So far I have finished 9 crystals of space group Imm2. The table shows their effective hole mass and band gap, all calculated with PBE in SIESTA 5.4.2.

| crystal | hole mass (mₑ) | band gap (eV) |
|---|---|---|
| YScInN3 | 0.637 | 1.152 |
| Si2Ge3Sn | 0.053 | 0.298 |
| MnZn2Te3 | 0.224 | 0.687 |
| Al3As2P | 0.260 | 1.511 |
| Cd4HgTe5 | 0.088 | 0.348 |
| HfAl2PbO6 | 1.281 | 3.036 |
| Al5AsP4 | 0.445 | 1.446 |
| Zn4CdO5 | 0.297 | 0.491 |
| Sr2Ca2Sb2O | 0.260 | 0.970 |

Broadly, a crystal with a larger band gap also has a larger effective hole mass in these results. I note an exception in Al3As2P compared with YScInN3: its band gap is larger (1.511 eV versus 1.152 eV), while its effective hole mass is smaller (0.260 mₑ versus 0.637 mₑ). Some of these crystals exist only on paper, and calculations of this kind cannot show whether each of them can be made.